### Results for crystals that contain cobalt: net spin moments per atom

In this table you will find 12 crystals that contain cobalt. I computed their net spin moments per atom with HSE06, running the unnamed code. I should add that the structures themselves were relaxed earlier with PBE, not with the method used for these values. Unlike the other values, the mean atomic mass follows from the chemical formula and not from the calculations.

\begin{tabular}{lrrr}
\hline
crystal & structure & mean atomic mass (u) & net moment per atom (μB) \\
\hline
Li2TiCoO4 & Cm & 23 & 0.38 \\
Li4MnCo3O8 & C2/m & 24 & 0.25 \\
MgCoO2 & Cm & 29 & 0.75 \\
Ba2CoH6O6 & P2\_1/c & 29 & 0.20 \\
TiCoO3 & R-3 & 31 & 0.60 \\
FeCoO3 & R3c & 33 & 1.00 \\
Na2CoRuO4 & C2/m & 34 & 0.62 \\
TiCo2WO8 & Amm2 & 40 & 0.67 \\
CoSnO3 & R-3 & 45 & 0.60 \\
La2CoSnO6 & Fm-3m & 55 & 0.30 \\
Cs3CoF6 & Fm-3m & 57 & 0.40 \\
CoCu2Se3 & P-6m2 & 70 & 0.42 \\
\hline
\end{tabular}

Here net spin moment per atom and mean atomic mass do not follow each other in any obvious way. At one end of the range in net spin moment per atom stands FeCoO3 with 1.00 μB, at the other Ba2CoH6O6 with 0.20 μB.